We calculated the surface energy, band gap, ionisation energy and mean nearest-neighbour distance of 9 films with (100) faces with r2SCAN, using the unnamed plane-wave code, and list them in the table.

| crystal | crystal structure | film | surface energy (J/m²) | band gap (eV) | ionisation energy (eV) | mean nearest-neighbour distance (Å) |
|---|---|---|---|---|---|---|
| Ga2O3(100) | Pbcn | 11.0 Å | 1.4 | 2.94 | 6.8 | 1.9055 |
| SrTiO3(100) | I4/mcm | 5.5 Å | 1.1 | 3.54 | 5.7 | 1.9602 |
| Ag3AsS4(100) | Pmn2_1 | 3.9 Å | 0.4 | 1.84 | 5.7 | 2.2502 |
| Sr2TaGaO6(100) | I4/m | 5.5 Å | 1.1 | 3.91 | 5.1 | 1.9841 |
| SrS3(100) | Aea2 | 10.1 Å | 0.3 | 1.33 | 4.7 | 2.3010 |
| Ca2PtO4(100) | Pbam | 8.6 Å | 2.0 | 0.63 | 4.3 | 2.0869 |
| CaCu2O3(100) | Pmmn | 8.1 Å | 0.7 | 0.47 | 4.3 | 1.9140 |
| CuBiTeO(100) | P4/nmm | 10.0 Å | 0.4 | 0.16 | 3.9 | 2.3590 |
| Sr2MgSb2(100) | Cmc2_1 | 7.1 Å | 0.8 | 0.57 | 3.8 | 2.9877 |

The ionisation energy and the band gap largely go together: a higher ionisation energy usually comes with a larger band gap. One exception is Ga2O3(100), which has a higher ionisation energy than Sr2TaGaO6(100) (6.8 eV against 5.1 eV) but a smaller band gap (2.94 eV against 3.91 eV). The band gap ranges from 0.16 eV for CuBiTeO(100) up to 3.91 eV for Sr2TaGaO6(100).